# Table of change in volume per atom and distance to the site's neighbours for tellurium-doped crystals that contain selenium

The following table holds the change in volume per atom and distance to the site's neighbours of 13 tellurium-doped crystals that contain selenium. The values come from calculations in GPAW 26.7.0 with PBE+D3(BJ).

| crystal | crystal structure | defect | change in volume (%) | mean distance to neighbours (Å) |
|---|---|---|---|---|
| Ge5Se3S7 | P3m1 | Te-doped, cell of 60 atoms | 0.578 | 2.777 |
| HfSnSe4 | P-3m1 | Te-doped, cell of 24 atoms | 1.215 | 2.884 |
| NbMo3Se8 | Pmm2 | Te-doped, cell of 24 atoms | 1.296 | 2.699 |
| ZrHfSe3S | P3m1 | Te-doped, cell of 24 atoms | 1.368 | 2.863 |
| GaSe | P-6m2 | Te-doped, cell of 32 atoms | 1.436 | 2.631 |
| TaSe2 | P6_3/mmc | Te-doped, cell of 24 atoms | 1.454 | 2.791 |
| TaMoSe4 | P-6m2 | Te-doped, cell of 24 atoms | 1.490 | 2.764 |
| MoSe2 | P6_3/mmc | Te-doped, cell of 24 atoms | 1.495 | 2.691 |
| Al2Se2BrCl | Pmm2 | Te-doped, −1.2% biaxial strain in the (001) plane, cell of 24 atoms | 1.815 | 2.620 |
| Ta2Se | P4/nmm | Te-doped, cell of 24 atoms | 2.242 | 2.869 |
| GaIn3Se3S | P3m1 | Te-doped, cell of 32 atoms | 2.446 | 2.797 |
| Sn2SeS3 | P3m1 | Te-doped, cell of 24 atoms | 2.457 | 2.864 |
| MoSeS | C2/m | Te-doped, cell of 24 atoms | 2.517 | 2.685 |

The change in volume per atom and the distance to the site's neighbours appear unrelated in these data. In the table, the distance to the site's neighbours of Te-doped HfSnSe4 (2.884 Å) is the largest, and that of Te-doped Al2Se2BrCl (2.620 Å) the smallest.